### Survey of surface energy, mean nearest-neighbour distance and work function across films with (110) faces

The table lists 11 films with (110) faces with their surface energy, mean nearest-neighbour distance and work function. All values were calculated with PBEsol in Quantum ESPRESSO.

| crystal | crystal structure | film | surface energy (J/m²) | mean nearest-neighbour distance (Å) | work function (eV) |
|---|---|---|---|---|---|
| Cd2SeS(110) | P4/mmm | 8.3 Å | 0.3 | 2.696 | 5.1 |
| SnP(110) | I4mm | 5.4 Å | 0.5 | 2.640 | 4.6 |
| LiAg(110) | CsCl type | 17.6 Å | 0.8 | 2.671 | 3.5 |
| MgAu(110) | CsCl type | 4.6 Å | 1.0 | 2.770 | 3.9 |
| NiIrSi2(110) | Pmm2 | 8.9 Å | 1.3 | 2.326 | 5.0 |
| ZrTi3N4(110) | P4/mmm | 6.5 Å | 1.4 | 2.060 | 2.7 |
| Al2Cu(110) | antifluorite | 10.1 Å | 1.4 | 2.468 | 4.6 |
| Al2Ru(110) | I4/mmm | 4.4 Å | 2.0 | 2.556 | 4.6 |
| RuMoSi(110) | half-Heusler | 10.2 Å | 2.7 | 2.430 | 4.5 |
| Rh(110) | fcc | 4.0 Å | 2.8 | 2.517 | 4.5 |
| MoB(110) | I4_1/amd | 6.6 Å | 3.0 | 1.997 | 4.8 |

The mean nearest-neighbour distance spans a range from 1.997 Å for MoB(110) to 2.770 Å for MgAu(110). The surface energy and the mean nearest-neighbour distance tend to move in opposite directions. Where the surface energy is higher, the mean nearest-neighbour distance is mostly smaller. Rh(110) is an exception. Its surface energy is higher than that of ZrTi3N4(110) (2.8 J/m² against 1.4 J/m²). Yet its mean nearest-neighbour distance, 2.517 Å, is larger than that of ZrTi3N4(110), 2.060 Å. Al2Ru(110) is a further exception. Its surface energy is higher than that of NiIrSi2(110), 2.0 J/m² against 1.3 J/m². Yet its mean nearest-neighbour distance is larger, 2.556 Å against 2.326 Å.